Point defects in crystals that contain tantalum: maximum shift of a host atom, outward shift of the neighbours and density of states near the Fermi level

The table lists maximum shift of a host atom, outward shift of the neighbours and density of states near the Fermi level for 11 point defects in crystals that contain tantalum. All values were calculated with PBE in GPAW.

```json
[
  {"crystal": "TiTaAl6", "crystal structure": "P4/mmm", "defect": "Al-on-Ta antisite, cell of 32 atoms", "max. shift of a host atom (Å)": 0.05, "mean outward shift of neighbours (Å)": 0.03, "DOS within 0.4 eV of the Fermi level (states/eV per atom)": 0.327},
  {"crystal": "TaNbC2", "crystal structure": "P-6m2", "defect": "Nb vacancy, cell of 35 atoms", "max. shift of a host atom (Å)": 0.08, "mean outward shift of neighbours (Å)": 0.04, "DOS within 0.4 eV of the Fermi level (states/eV per atom)": 0.431},
  {"crystal": "TaSiAs", "crystal structure": "P4/nmm", "defect": "Ta vacancy, cell of 23 atoms", "max. shift of a host atom (Å)": 0.09, "mean outward shift of neighbours (Å)": -0.03, "DOS within 0.4 eV of the Fermi level (states/eV per atom)": 0.273},
  {"crystal": "Ta4MnS8", "crystal structure": "P6_3/mmc", "defect": "Mn-on-Ta antisite (site 2 of 2), cell of 26 atoms", "max. shift of a host atom (Å)": 0.11, "mean outward shift of neighbours (Å)": -0.11, "DOS within 0.4 eV of the Fermi level (states/eV per atom)": 0.272},
  {"crystal": "Ta2VC3", "crystal structure": "P-3m1", "defect": "C vacancy (next to 3 Ta and 3 V), cell of 23 atoms", "max. shift of a host atom (Å)": 0.12, "mean outward shift of neighbours (Å)": 0.07, "DOS within 0.4 eV of the Fermi level (states/eV per atom)": 0.419},
  {"crystal": "TaVC2", "crystal structure": "P4/mmm", "defect": "C vacancy (next to 4 Ta and 2 V), cell of 31 atoms", "max. shift of a host atom (Å)": 0.13, "mean outward shift of neighbours (Å)": 0.09, "DOS within 0.4 eV of the Fermi level (states/eV per atom)": 0.557},
  {"crystal": "TaNbGa6", "crystal structure": "C2/m", "defect": "Ga vacancy (next to 8 Ga, 1 Nb and 3 Ta), cell of 23 atoms", "max. shift of a host atom (Å)": 0.18, "mean outward shift of neighbours (Å)": -0.08, "DOS within 0.4 eV of the Fermi level (states/eV per atom)": 0.313},
  {"crystal": "TaC", "crystal structure": "P6_3mc", "defect": "C vacancy (site 1 of 2), cell of 31 atoms", "max. shift of a host atom (Å)": 0.23, "mean outward shift of neighbours (Å)": -0.16, "DOS within 0.4 eV of the Fermi level (states/eV per atom)": 0.424},
  {"crystal": "TaP2", "crystal structure": "I4/mmm", "defect": "P vacancy, cell of 26 atoms", "max. shift of a host atom (Å)": 0.37, "mean outward shift of neighbours (Å)": 0.00, "DOS within 0.4 eV of the Fermi level (states/eV per atom)": 0.360},
  {"crystal": "TaWMo5P7", "crystal structure": "P3m1", "defect": "Ta-on-P antisite (site 3 of 7), cell of 42 atoms", "max. shift of a host atom (Å)": 0.38, "mean outward shift of neighbours (Å)": 0.20, "DOS within 0.4 eV of the Fermi level (states/eV per atom)": 0.439},
  {"crystal": "TaSiC2", "crystal structure": "P3m1", "defect": "C vacancy (site 6 of 6), cell of 35 atoms", "max. shift of a host atom (Å)": 0.58, "mean outward shift of neighbours (Å)": 0.02, "DOS within 0.4 eV of the Fermi level (states/eV per atom)": 0.343}
]
```

Of all entries, the C vacancy in TaVC2 shows the highest density of states near the Fermi level (0.557 states/eV per atom) and the Mn-on-Ta antisite in Ta4MnS8 the lowest (0.272 states/eV per atom). Crystals with a higher density of states near the Fermi level mostly have a larger outward shift of the neighbours as well.

The tendency does not always hold. For the C vacancy in TaC, the density of states near the Fermi level is higher than for the Al-on-Ta antisite in TiTaAl6 (0.424 states/eV per atom against 0.327 states/eV per atom), and still its outward shift of the neighbours is smaller (−0.16 Å against 0.03 Å). With density of states near the Fermi level values of 0.431 states/eV per atom and 0.439 states/eV per atom, the Nb vacancy in TaNbC2 and the Ta-on-P antisite in TaWMo5P7 are almost alike. In outward shift of the neighbours they are not: 0.04 Å against 0.20 Å. Split the table into the 5 crystals that contain carbon and the rest. The mean density of states near the Fermi level is 0.435 states/eV per atom in the first group and 0.331 states/eV per atom in the second.